This brief covers 16 crystals of space group Pm-3m. For each, it gives bulk modulus, transverse speed of sound and volume per atom. The values come from PBE calculations run in Quantum ESPRESSO.

<table>
<tr><th>crystal</th><th>bulk modulus (GPa)</th><th>transverse speed of sound (km/s)</th><th>volume per atom (Å³)</th></tr>
<tr><td>Nb4CN3</td><td>308</td><td>4.329</td><td>10.9</td></tr>
<tr><td>HfTa3C4</td><td>304</td><td>4.003</td><td>11.5</td></tr>
<tr><td>Ti3NbN4</td><td>286</td><td>5.573</td><td>9.9</td></tr>
<tr><td>NbO</td><td>244</td><td>4.592</td><td>12.6</td></tr>
<tr><td>ScGa3N4</td><td>193</td><td>4.547</td><td>10.3</td></tr>
<tr><td>LuY3N4</td><td>164</td><td>4.193</td><td>14.4</td></tr>
<tr><td>Ge</td><td>69</td><td>1.976</td><td>19.9</td></tr>
<tr><td>La3PbC</td><td>60</td><td>2.341</td><td>28.9</td></tr>
<tr><td>Ca3GeN</td><td>56</td><td>3.501</td><td>22.4</td></tr>
<tr><td>Pb4Se3S</td><td>48</td><td>1.874</td><td>29.3</td></tr>
<tr><td>La3InSi</td><td>37</td><td>2.044</td><td>37.0</td></tr>
<tr><td>Ca3PI3</td><td>31</td><td>2.310</td><td>34.0</td></tr>
<tr><td>Na3LiH4</td><td>25</td><td>4.114</td><td>12.8</td></tr>
<tr><td>Na4H3I</td><td>18</td><td>2.421</td><td>23.1</td></tr>
<tr><td>Rb8SeS3</td><td>15</td><td>1.587</td><td>41.1</td></tr>
<tr><td>Rb8Se3S</td><td>14</td><td>1.502</td><td>43.4</td></tr>
</table>

- The volume per atom and the bulk modulus tend to move in opposite directions. Crystals with a larger volume per atom mostly have a lower bulk modulus.
- Compare La3PbC with Na3LiH4. The volume per atom of La3PbC is larger, at 28.9 Å³ against 12.8 Å³. The bulk modulus of La3PbC is higher, at 60 GPa against 25 GPa. This breaks the trend.
- For bulk modulus, Nb4CN3 leads with 308 GPa. Rb8Se3S comes last with 14 GPa.

Calculated volumes with PBE are usually slightly large. So the densities are slightly low.